We ran PET-MAD-S 1.6 calculations in UPET 0.3.1 for 11 crystals of space group C2/m, and the table gives their density, mean nearest-neighbour distance and formation energy.

```json
[
  {"crystal": "Mg3Al4", "density (g/cm³)": 2.3, "mean nearest-neighbour distance (Å)": 2.893, "formation energy (eV/atom)": 0.0428},
  {"crystal": "W3Mo5", "density (g/cm³)": 13.5, "mean nearest-neighbour distance (Å)": 2.732, "formation energy (eV/atom)": -0.0021},
  {"crystal": "TiMo2SnS8", "density (g/cm³)": 4.2, "mean nearest-neighbour distance (Å)": 2.435, "formation energy (eV/atom)": -0.8192},
  {"crystal": "AlCu", "density (g/cm³)": 5.5, "mean nearest-neighbour distance (Å)": 2.445, "formation energy (eV/atom)": -0.2293},
  {"crystal": "Hf3SnSe8", "density (g/cm³)": 7.0, "mean nearest-neighbour distance (Å)": 2.628, "formation energy (eV/atom)": -1.1135},
  {"crystal": "Ti5SnN6", "density (g/cm³)": 6.1, "mean nearest-neighbour distance (Å)": 2.124, "formation energy (eV/atom)": -1.4815},
  {"crystal": "SnPb3S4", "density (g/cm³)": 6.9, "mean nearest-neighbour distance (Å)": 2.948, "formation energy (eV/atom)": -0.6338},
  {"crystal": "Li2LuBiS4", "density (g/cm³)": 5.4, "mean nearest-neighbour distance (Å)": 2.690, "formation energy (eV/atom)": -1.4915},
  {"crystal": "Ca2WN2", "density (g/cm³)": 6.0, "mean nearest-neighbour distance (Å)": 2.110, "formation energy (eV/atom)": -0.8568},
  {"crystal": "NbMo3N4", "density (g/cm³)": 8.9, "mean nearest-neighbour distance (Å)": 2.170, "formation energy (eV/atom)": -0.6814},
  {"crystal": "Sn6Te2SeS3", "density (g/cm³)": 5.7, "mean nearest-neighbour distance (Å)": 2.879, "formation energy (eV/atom)": -0.3549}
]
```

Knowing the density of a crystal in this table tells little about its mean nearest-neighbour distance. No crystal here exceeds the density of W3Mo5, which is 13.5 g/cm³, and none falls below that of Mg3Al4, which is 2.3 g/cm³. Of the crystals in the table, 3 contain molybdenum. Their mean density is 8.9 g/cm³, and that of the others is 5.6 g/cm³.